# Table of shear modulus, elastic constant C12 and density for crystals of space group P4mm

This table gives shear modulus, elastic constant C12 and density for 18 crystals of space group P4mm. The values are not measured. They were calculated with PET-OMat-S, using UPET 0.3.1.

```
crystal      shear modulus (GPa)  C12 (GPa)  density (g/cm³)
RbTi2PC                     16.4       71.1            3.142
Na2Al2SiAs                  16.6       26.7            2.565
Ba2Pd4Bi3P                  20.0       21.4            8.580
Ba2Pd4Sb3P                  21.7       27.4            7.288
BaSrAl7Ge                   24.4       36.2            3.531
Ba2Pd4As3P                  25.8       23.8            7.098
CaZrNi6B                    41.9       98.2            7.087
CoPd3Si2Ge2                 52.3       57.8            8.313
Mn3CoNiPd                   54.3      119.7            8.249
MnCr3GaSn                   55.0      124.6            8.316
Hf2V2SiGe                   62.4      175.1            9.482
Mn3Ir3Sn2                   65.1       68.3           13.119
Ni2Ir2SiGe                  68.2      185.3           12.756
Ti5Al10Mo                   68.8       99.0            3.965
TiNiRuW                     76.5      189.7           11.354
CuAgIrRu                    84.0       82.8           13.249
Al3CoNiRu                   95.2      133.5            6.652
NbCr2WN2                   136.2      342.9           10.246
```

The shear modulus and the elastic constant C12 tend to rise together: a higher shear modulus usually goes with a higher elastic constant C12. Ba2Pd4As3P and RbTi2PC do not follow this tendency. Ba2Pd4As3P has the higher shear modulus (25.8 GPa against 16.4 GPa), but its elastic constant C12 is lower (23.8 GPa against 71.1 GPa). The series Ba2Pd4As3P 25.8 GPa, Ba2Pd4Sb3P 21.7 GPa, Ba2Pd4Bi3P 20.0 GPa differs in one element only, which moves down a group of the periodic table. Along the series the shear modulus decreases at every step. The mean shear modulus is 21.0 GPa for the 4 crystals that contain phosphorus and 64.3 GPa for the crystals that do not. The highest shear modulus in the table belongs to NbCr2WN2 (136.2 GPa), and the lowest to RbTi2PC (16.4 GPa).